**Current results on change in volume per atom and distance to the site's neighbours for point defects in crystals that contain indium**

I have now computed change in volume per atom and distance to the site's neighbours for 14 point defects in crystals that contain indium with PBEsol, running VASP, and the results are collected in the following table.

| crystal | crystal structure | defect | change in volume (%) | mean distance to neighbours (Å) |
|---|---|---|---|---|
| LiInO | P4/mmm | Cd-doped, −1.5% biaxial strain in the (001) plane, cell of 24 atoms | 0.222 | 2.359 |
| In5Sb3As2 | R3m | 6.67% Mg | -0.657 | 2.702 |
| GaIn2As3 | I-4m2 | S-doped, cell of 30 atoms | 0.292 | 2.574 |
| In2Pt | antifluorite | Zn-doped, cell of 24 atoms | -1.300 | 2.717 |
| AlGaIn4N6 | P3m1 | O-doped, cell of 36 atoms | 0.439 | 2.136 |
| Al3In | I4/mmm | Sn-doped, cell of 32 atoms | 2.004 | 3.072 |
| ScInN2 | P4/mmm | Si-doped, cell of 32 atoms | -1.935 | 2.053 |
| InAlSb2 | I-42d | Sn-doped, cell of 32 atoms | 0.018 | 2.712 |
| Ga2InN3 | I-4m2 | Sn-doped, +2% biaxial strain in the (001) plane, cell of 30 atoms | 2.066 | 2.099 |
| In4Sb3N | P-4m2 | 6.25% Cd | -0.361 | 2.436 |
| MnAlIn | Fmmm | 12.5% Ge | -0.605 | 2.808 |
| AlIn4Sb4As | R3m | Mg-doped, cell of 30 atoms | -0.507 | 2.766 |
| AlIn2P3 | P3m1 | Zn-doped, cell of 24 atoms | -2.325 | 2.352 |
| AlInP2 | R3m | 12.5% Ge, −2.4% biaxial strain in the (0001) plane | 1.881 | 2.502 |

- Among these results, Si-doped ScInN2 has the smallest distance to the site's neighbours (2.053 Å) and Sn-doped Al3In the largest distance to the site's neighbours (3.072 Å).
- I see no clear relation between distance to the site's neighbours and change in volume per atom in this table.
- The mean distance to the site's neighbours differs between the two groups, at 2.181 Å for the 4 crystals that contain nitrogen and 2.656 Å for all others.